For 9 crystals of space group P6_3mc that contain selenium, the table gives the band gap and density as calculated with PBE in the unnamed code.

| crystal | band gap (eV) | density (g/cm³) |
|---|---|---|
| BeSeO4 | 3.50 | 2.374 |
| Se | 0.00 | 3.673 |
| B2Se | 0.00 | 3.799 |
| Mg2CdSe3 | 1.55 | 3.952 |
| ZnBe2Se3 | 2.40 | 4.577 |
| MgCd2Se3 | 1.01 | 4.669 |
| Cd3Te2Se | 0.26 | 5.459 |
| Cd2HgSe3 | 0.00 | 6.094 |
| PbSe | 0.72 | 7.603 |

Knowing the density of a crystal here says little about its band gap.